### Point defects in crystals that contain bismuth: defect formation energy, maximum shift of a host atom, outward shift of the neighbours and gap between filled and empty levels

Below you'll find defect formation energy, maximum shift of a host atom, outward shift of the neighbours and gap between filled and empty levels for 14 point defects in crystals that contain bismuth. These are calculated values. I used VASP 6.6.1 with PBE.

```
crystal        crystal structure                                                       defect  defect formation energy (eV)  max. shift of a host atom (Å)  mean outward shift of neighbours (Å)  gap between filled and empty levels (eV)
Bi2Se3O10                   C2/c                    O vacancy (site 2 of 5), cell of 29 atoms                         0.599                            0.4                                −0.261                                       3.2
BiSbTe2Se                      –  Se vacancy (next to 4 Bi and 2 Sb), sheet, cell of 19 atoms                         1.852                            0.2                                −0.111                                       0.3
SnBiSbTe4                      –  Te vacancy (next to 3 Sb and 3 Sn), sheet, cell of 27 atoms                         1.851                            0.3                                −0.110                                       0.1
BiSb3Te3Se3                    –  Se vacancy (next to 1 Bi and 5 Sb), sheet, cell of 19 atoms                         1.733                            0.3                                −0.102                                       0.3
KMgBi                     P4/nmm                                 Bi vacancy, cell of 23 atoms                         2.703                            0.1                                −0.085                                       0.0
ScBi2SbTe4Se2                  –     Sb-on-Bi antisite (6-fold site), sheet, cell of 20 atoms                         0.282                            0.1                                −0.066                                       0.9
VBi2AsO8                     I-4             V-on-Bi antisite (site 2 of 2), cell of 24 atoms                        −0.295                            0.2                                −0.047                                       0.3
BiSbO4                      C2/c                          Sb-on-Bi antisite, cell of 36 atoms                        −0.036                            0.1                                −0.023                                       2.3
AlInBiSb                     R3m                          In-on-Sb antisite, cell of 28 atoms                         1.540                            0.1                                −0.014                                       0.0
Ca6BiPCl6                 P4/mmm                   Cl vacancy (site 2 of 3), cell of 27 atoms                         4.360                            0.0                                 0.049                                       0.1
LiBiF6                       R-3                                 Li vacancy, cell of 31 atoms                         7.657                            0.1                                 0.062                                       0.0
ScFe2BiO6                     R3                                 Bi vacancy, cell of 39 atoms                         2.719                            0.3                                 0.074                                       0.0
InBiSe3                        –                          In vacancy, sheet, cell of 19 atoms                         3.668                            0.4                                 0.082                                       0.0
BiFeO3                       R3c                                 Bi vacancy, cell of 29 atoms                         3.578                            0.4                                 0.248                                       0.0
```

The Li vacancy in LiBiF6 has the highest defect formation energy, at 7.657 eV. The V-on-Bi antisite in VBi2AsO8 has the lowest, at −0.295 eV. Crystals with a higher defect formation energy mostly have a smaller gap between filled and empty levels. It's a tendency, not a rule. It doesn't hold for every pair. The Cl vacancy in Ca6BiPCl6 has a defect formation energy of 4.360 eV and the Bi vacancy in KMgBi one of 2.703 eV. Still, the gap between filled and empty levels of the Cl vacancy in Ca6BiPCl6 (0.1 eV) is larger than that of the Bi vacancy in KMgBi (0.0 eV). Group the crystals by whether they contain antimony. The 6 that do have a mean defect formation energy of 1.204 eV. The others come to 3.124 eV. The defects are neutral. Their energies are for atoms exchanged with the pure elements.